## Tabulated band gaps for crystals with the wurtzite structure

For 17 crystals with the wurtzite structure, the band gaps were computed with VASP using HSE06. The values are collected in the table below. For the structures themselves, a prior relaxation with r2SCAN was used. Only the mean atomic mass is independent of the calculations. It is obtained from the formula of each crystal.

| crystal | mean atomic mass (u) | band gap (eV) |
|---|---|---|
| BN | 12.41 | 6.549 |
| GeC | 42.32 | 3.261 |
| SiC | 20.05 | 3.189 |
| ZnTe | 96.49 | 2.252 |
| CdS | 72.23 | 2.216 |
| GaP | 50.35 | 2.211 |
| BP | 20.89 | 1.705 |
| CuF | 41.27 | 1.612 |
| CdSe | 95.69 | 1.573 |
| InP | 72.90 | 1.452 |
| BSb | 66.28 | 1.381 |
| GaAs | 72.32 | 1.379 |
| HgS | 116.33 | 0.450 |
| HgSe | 139.78 | 0.000 |
| HgTe | 164.09 | 0.000 |
| PdO | 61.21 | 0.000 |
| GeSn | 95.67 | 0.000 |

The 3 crystals that contain mercury have a mean band gap of 0.150 eV, compared with 2.056 eV for the rest. Broadly speaking, mean atomic mass and band gap move in opposite directions: the crystals whose mean atomic mass is higher mostly show a smaller band gap. A comparison of ZnTe with PdO runs the other way. With 96.49 u against 61.21 u, the mean atomic mass of ZnTe is higher, while its band gap, 2.252 eV against 0.000 eV, is larger.